# Point defects in crystals that contain gallium: density of states near the Fermi level and change in volume per atom

Here we turn to 7 point defects in crystals that contain gallium, whose density of states near the Fermi level and change in volume per atom were calculated with r2SCAN. All calculations were made in the unnamed plane-wave code, and the table below sets out the results.

| crystal | crystal structure | defect | DOS within 0.4 eV of the Fermi level (states/eV per atom) | change in volume (%) |
|---|---|---|---|---|
| Al6Ga2P3N5 | R3m | Sn-doped, cell of 48 atoms | 0.1 | 1.242 |
| GaCuSe2 | P3m1 | Zn-doped, cell of 36 atoms | 0.1 | −0.593 |
| GaBi | zinc blende | Sn-doped, cell of 32 atoms | 0.2 | −0.807 |
| Ca3Ga8 | Immm | 12.5% Zn | 0.3 | −1.422 |
| MgGa3Ni4 | R-3m | Al-doped, cell of 32 atoms | 0.5 | −0.172 |
| ThGaRh | P-62m | 16.7% Zr | 0.6 | −2.678 |
| Ti2Ga | P6_3/mmc | In-doped, cell of 36 atoms | 1.0 | 1.296 |

If one sorts the table by density of states near the Fermi level, the change in volume per atom shows no clear pattern along the list. The change in volume per atom spans a range from −2.678 % for ThGaRh with 16.7% Zr up to 1.296 % for In-doped Ti2Ga.